The volume per atom and lattice parameter b in this table belong to 11 crystals of space group P2/m that contain sulfur and result from calculations with SevenNet-0+D3(BJ) in SevenNet. Unlike the other columns, the mean atomic mass comes from the chemical formula, not from a calculation.

| crystal | mean atomic mass (u) | volume per atom (Å³) | b (Å) |
|---|---|---|---|
| HfTiS4 | 59 | 19.7 | 3.50 |
| Hf3TiS8 | 70 | 20.6 | 3.56 |
| ZrHf2TiS8 | 63 | 20.7 | 3.57 |
| HfPtS4 | 84 | 18.8 | 3.58 |
| PtSnS4 | 74 | 19.5 | 3.61 |
| ZrHfS4 | 66 | 21.6 | 3.62 |
| HfSeS | 97 | 22.8 | 3.66 |
| ZrSnS4 | 56 | 21.8 | 3.68 |
| HfSnSe2S2 | 87 | 23.0 | 3.74 |
| In4Se3S3 | 79 | 24.0 | 3.86 |
| Bi4Te4SeS | 146 | 31.1 | 4.26 |

Sort the table by lattice parameter b, and the volume per atom mostly increases along with it. Compare HfPtS4 and HfTiS4: the lattice parameter b is 3.58 Å for HfPtS4 and 3.50 Å for HfTiS4, while the volume per atom is 18.8 Å³ and 19.7 Å³. So HfPtS4 has the larger lattice parameter b but a smaller volume per atom. The mean lattice parameter b is 3.88 Å for the 4 crystals that contain selenium and 3.59 Å for the rest. The results do not show whether all of these crystals can be made. Some are known only from calculations.